**Results for point defects in crystals that contain oxygen: outward shift of the neighbours, defect formation energy and gap between filled and empty levels**

The following table holds calculated outward shift of the neighbours, defect formation energy and gap between filled and empty levels for 15 point defects in crystals that contain oxygen. The calculations used PBEsol and were run in the unnamed plane-wave code.

```
crystal,crystal structure,defect,mean outward shift of neighbours (Å),defect formation energy (eV),gap between filled and empty levels (eV)
ZrHfTi2O8,Pm,"Zr-on-Ti antisite (site 1 of 2), cell of 24 atoms",0.105,-0.756,3.226
NbVO5,Cm,"O vacancy (next to 1 Nb and 2 V), cell of 27 atoms",-0.023,2.478,0.017
SrRuTeO6,P312,"O vacancy, cell of 26 atoms",-0.086,2.833,0.162
In2O3,Ia-3,"O vacancy, cell of 39 atoms",0.002,3.757,0.827
SiGe3O8,C2,"O vacancy (site 3 of 4), cell of 23 atoms",-0.291,3.951,3.892
Li2PNO2,Cmc2_1,"N vacancy, cell of 47 atoms",-0.024,4.140,0.484
MgCdSiSnO6,R3,"Cd-on-Sn antisite, cell of 70 atoms",0.099,4.691,0.282
LiAlO2,P4_12_12,"Li vacancy, cell of 31 atoms",0.130,5.357,0.000
ScZn3AlO6,R3m,"O vacancy (site 6 of 6), cell of 32 atoms",-0.066,5.516,0.883
TiSiN2O,Cc,"O vacancy, cell of 39 atoms",-0.217,5.606,1.640
YGaO3,R32,"Ga vacancy, cell of 39 atoms",0.195,7.968,0.000
Mg2Zn3CdO6,R3,"Mg vacancy (site 2 of 2), cell of 23 atoms",0.197,8.504,0.000
CaGa2O4,spinel,"Ca vacancy, cell of 27 atoms",0.046,8.892,0.000
GeO2,P3_121,"Ge vacancy, cell of 26 atoms",-0.207,12.065,0.345
La2Ti2O7,Fd-3m,"Ti vacancy, cell of 43 atoms",0.283,15.900,0.000
```

As a tendency, the outward shift of the neighbours is smaller in those crystals whose gap between filled and empty levels is larger. The tendency does not hold for the Zr-on-Ti antisite in ZrHfTi2O8 and the O vacancy in SrRuTeO6. Although the Zr-on-Ti antisite in ZrHfTi2O8 has a larger gap between filled and empty levels (3.226 eV, compared with 0.162 eV), its outward shift of the neighbours is larger: 0.105 Å against −0.086 Å. Averaged over the 3 crystals that contain silicon, the gap between filled and empty levels is 1.938 eV. Over the remaining crystals it is 0.495 eV.

Each defect is neutral, and its energy is stated for exchange of atoms with the pure elements.